What follows is a table of 8 crystals that contain selenium. The lattice thermal conductivity at 300 K and density in it were calculated at the r2SCAN level with VASP 6.6.1.

| crystal | structure | lattice thermal conductivity at 300 K (W/(m K)) | density (g/cm³) |
|---|---|---|---|
| Zn2HgSe2S | Imm2 | 2.3 | 6.1 |
| ZnSe | zinc blende | 19.7 | 5.3 |
| Zn2CdSe2S | Imm2 | 9.1 | 5.1 |
| Al2TeSe4 | I4/m | 4.6 | 4.4 |
| MgZnSeS | R3m | 16.8 | 3.7 |
| Mg2SeS | R-3m | 5.5 | 3.5 |
| Be2SeS | I-42d | 56.5 | 3.4 |
| Na6SeS2 | I4/mmm | 3.5 | 2.2 |

If you compare the density column with the lattice thermal conductivity at 300 K column, there is no clear pattern between them in this set.